For 11 crystals of space group Cm, the table gives the volume per atom, density and minimum direct gap. These are calculated values, obtained with PBEsol in Quantum ESPRESSO. The mean atomic mass is not a result of the calculations. It follows directly from the formula of each crystal.

```
crystal	mean atomic mass (u)	volume per atom (Å³)	density (g/cm³)	minimum direct gap (eV)
ScAl3N4	22.74	11.34	3.3	3.7
MgNbVO6	29.35	11.59	4.2	2.6
MgZn2O3	33.84	11.83	4.8	1.4
HfSi3Ge2N8	37.15	9.74	6.3	1.5
Mg2SeS	39.91	24.26	2.7	2.8
Cd2MoSiO7	41.90	13.64	5.1	2.4
Y2HfSiO7	45.13	14.40	5.2	4.8
ScGaInN3	45.25	13.57	5.5	1.4
Ga6AsP5	54.01	20.48	4.4	1.4
Mg2PbTe2Se	98.33	33.35	4.9	1.5
CsGeI2Br	107.85	39.13	4.6	0.7
```

The volume per atom is largest for CsGeI2Br, at 39.13 Å³, and smallest for HfSi3Ge2N8, at 9.74 Å³. On the whole, the mean atomic mass is higher where the volume per atom is larger, although this is a tendency and not a strict rule. Mg2SeS and ScGaInN3 go against this. Although Mg2SeS has the larger volume per atom of the two (24.26 Å³ and 13.57 Å³), its mean atomic mass of 39.91 u is lower than the 45.25 u of ScGaInN3. Averaged over the 3 crystals that contain nitrogen, the volume per atom is 11.55 Å³, compared with 21.09 Å³ for the remaining crystals.